# Computed band gap, lattice parameter a and density for crystals with the cubic perovskite structure

Here are the band gap, lattice parameter a and density I calculated for 12 crystals with the cubic perovskite structure, using LAK as implemented in VASP. Unlike the other columns, the mean atomic mass was not calculated but simply taken from the formula.

```
crystal  band gap (eV)   a (Å)  density (g/cm³)  mean atomic mass (u)
CsCdCl3           2.85  5.2980             3.93                    70
CsCaBr3           5.19  5.7010             3.70                    83
KMgF3             8.33  3.9614             3.22                    24
BaGeO3            0.00  3.9714             6.84                    52
RbMgF3            8.37  4.0485             4.16                    33
CsMgF3            7.98  4.1967             4.81                    43
TiBiO3            0.00  3.9880             7.98                    61
AlInO3            0.00  3.6857             6.29                    38
BaNbO3            0.00  4.1715             6.36                    56
SrNbO3            0.00  4.1053             5.48                    46
CsSnBr3           0.98  5.8784             4.02                    98
AlBiO3            2.18  3.7819             8.72                    57
```

The band gap and the density broadly run against each other here, so that a larger band gap usually comes with a lower density. AlBiO3 and AlInO3 go against the trend. With a band gap of 2.18 eV, AlBiO3 lies above AlInO3 at 0.00 eV, while its density is higher, at 8.72 g/cm³ against 6.29 g/cm³.

The 3 crystals that contain magnesium have a mean band gap of 8.23 eV, while the others average 1.24 eV. The series KMgF3 8.33 eV, RbMgF3 8.37 eV, CsMgF3 7.98 eV, in which a single element is replaced by the next one down its group, shows the band gap going up at some steps and down at others.